# Calculated mean nearest-neighbour distances of crystals that contain silicon

The mean nearest-neighbour distances of 10 crystals that contain silicon appear in the table that follows. They come from calculations with revPBE, carried out in VASP. The mean atomic mass listed here is fixed by the formula and is not part of the computed data.

| crystal | structure | mean nearest-neighbour distance (Å) | mean atomic mass (u) |
|---|---|---|---|
| V2SiC | R-3m | 2.183 | 35 |
| Si3Ge | P2/m | 2.387 | 39 |
| SiGeSn2O8 | P1 | 1.801 | 39 |
| MgSiO3 | R3c | 1.827 | 20 |
| Hf2Si2PCl | P4mm | 2.647 | 80 |
| CoSi2 | fluorite | 2.328 | 38 |
| Si6GeC | Pm | 2.172 | 32 |
| Zr2SiC | R-3m | 2.456 | 56 |
| WSi2 | P6_222 | 2.584 | 80 |
| SiC | wurtzite | 1.899 | 20 |

The largest mean nearest-neighbour distance in the table belongs to Hf2Si2PCl, at 2.647 Å, and the smallest to SiGeSn2O8, at 1.801 Å. The mean atomic mass and the mean nearest-neighbour distance broadly rise together: the crystals with a higher mean atomic mass are, for the most part, those with a larger mean nearest-neighbour distance. This does not hold for every pair. Although the mean atomic mass of SiGeSn2O8 (39 u) is higher than that of Si6GeC (32 u), the mean nearest-neighbour distance of SiGeSn2O8 is smaller: 1.801 Å against 2.172 Å.